**Calculated gap between filled and empty levels, change in volume per atom and distance to the site's neighbours for germanium-doped crystals that contain oxygen**

The table below lists the gap between filled and empty levels, change in volume per atom and distance to the site's neighbours of 7 germanium-doped crystals that contain oxygen, all calculated with r2SCAN in the unnamed plane-wave code.

```
crystal	crystal structure	defect	gap between filled and empty levels (eV)	change in volume (%)	mean distance to neighbours (Å)
SrSiO3	cubic perovskite	Ge-doped, cell of 40 atoms	3.1	1.5	1.8956
SrTiO3	cubic perovskite	Ge-doped, cell of 40 atoms	2.3	-1.0	1.9114
AlAgO2	Pna2_1	Ge-doped, cell of 32 atoms	0.0	1.8	1.7565
AuPO4	C2/c	Ge-doped, cell of 36 atoms	0.7	-1.3	1.7938
SiO2	I-42d	Ge-doped, cell of 24 atoms	1.4	3.8	2.4107
Mg2Al3GaO8	R-3m	Ge-doped, cell of 28 atoms	0.0	2.9	2.0509
ScTaO4	P2/c	Ge-doped, cell of 24 atoms	0.7	5.9	2.3574
```

The change in volume per atom spans from -1.3 % for Ge-doped AuPO4 up to 5.9 % for Ge-doped ScTaO4. If we compare the distance to the site's neighbours with the change in volume per atom, we find that the two rise together for the most part. The tendency does not always hold. For Ge-doped SrTiO3 the distance to the site's neighbours is 1.9114 Å, for Ge-doped AlAgO2 it is 1.7565 Å. The change in volume per atom of Ge-doped SrTiO3 is -1.0 %, which is smaller than the 1.8 % of Ge-doped AlAgO2.